Please find below the ionisation energy, electron affinity and surface energy of 7 films with (010) faces, which I calculated with PBEsol in the unnamed plane-wave code.

```
crystal,crystal structure,film,ionisation energy (eV),electron affinity (eV),surface energy (J/m²)
MgHgS2(010),Cm,10.3 Å,6.04,4.36,0.431
MgVO3(010),Cmcm,20.3 Å,4.45,3.82,0.815
Ba2LaTaO6(010),C2/m,12.1 Å,4.99,2.42,1.062
PdSeS(010),Pca2_1,11.4 Å,4.46,4.42,0.603
Cd4Se3S(010),Cm,10.6 Å,5.82,4.36,0.318
SiGeO4(010),Cmmm,12.3 Å,7.81,5.44,1.102
NaCdSb(010),Pnma,4.7 Å,3.85,3.23,0.452
```

In the table, SiGeO4(010) has the highest surface energy and Cd4Se3S(010) the lowest surface energy, with values of 1.102 J/m² and 0.318 J/m² respectively. As far as this table shows, the ionisation energy gives no clear indication of the surface energy.